Calculated values (PBEsol, VASP) of the elastic constant C13, mean nearest-neighbour distance and Young's modulus are tabulated for 9 crystals that contain magnesium.

```
crystal              C13 (GPa)  mean nearest-neighbour distance (Å)  Young's modulus (GPa)
Mg3In (P6_3/mmc)            31                                 3.14                   37.1
Cs3MgCl5 (I4/mcm)           11                                 2.83                   19.1
Mg3Zn2CdTe6 (P3m1)          27                                 2.71                   38.4
MgCdSe2 (I-42d)             44                                 2.59                   41.0
MgZn3Se4 (I-42m)            51                                 2.46                   63.0
MgZn2CdSe2S2 (P3m1)         41                                 2.41                   57.6
Rb2MgF4 (I4/mmm)            25                                 2.24                   58.5
MgBi2O6 (P-42_1m)           89                                 2.07                  137.4
MgZn5O6 (P31m)             109                                 1.97                  110.5
```

- Mg3In has the largest mean nearest-neighbour distance (3.14 Å) and MgZn5O6 the smallest mean nearest-neighbour distance (1.97 Å).
- The Young's modulus and the mean nearest-neighbour distance tend to move in opposite directions.
- Mg3In and Cs3MgCl5 run against this. Mg3In has the higher Young's modulus (37.1 GPa against 19.1 GPa), but its mean nearest-neighbour distance, 3.14 Å, is larger than the 2.83 Å of Cs3MgCl5.